Overview of density and volume per atom for crystals of space group C2/m

For 10 crystals of space group C2/m we calculated the density and volume per atom with rev-vdW-DF2 in Quantum ESPRESSO 7.5, and the results are in the table below. The mean atomic mass is simply derived from the formula, so it does not depend on the calculations.

\begin{tabular}{lrrr}
\hline
crystal & mean atomic mass (u) & density (g/cm³) & volume per atom (Å³) \\
\hline
SnPbI4 & 138.9 & 5.466 & 42.20 \\
SnPbBr4 & 107.6 & 5.105 & 35.00 \\
SnPbCl4 & 78.0 & 4.367 & 29.64 \\
ZrSn2Se6 & 89.2 & 5.642 & 26.24 \\
ReMoTe4 & 132.1 & 8.550 & 25.66 \\
Zn3Bi2S2Cl8 & 64.1 & 4.443 & 23.97 \\
PtSbSe3 & 110.8 & 7.964 & 23.09 \\
AlPN2 & 21.5 & 2.860 & 12.48 \\
SnH4N2F2 & 21.0 & 3.663 & 9.51 \\
ScB3N4 & 16.7 & 3.174 & 8.73 \\
\hline
\end{tabular}

There is a rough trend that the volume per atom is larger where the mean atomic mass is higher. PtSbSe3 and SnPbCl4 do not follow this. The mean atomic mass of PtSbSe3 is higher (110.8 u versus 78.0 u), but its volume per atom of 23.09 Å³ is smaller than the 29.64 Å³ of SnPbCl4.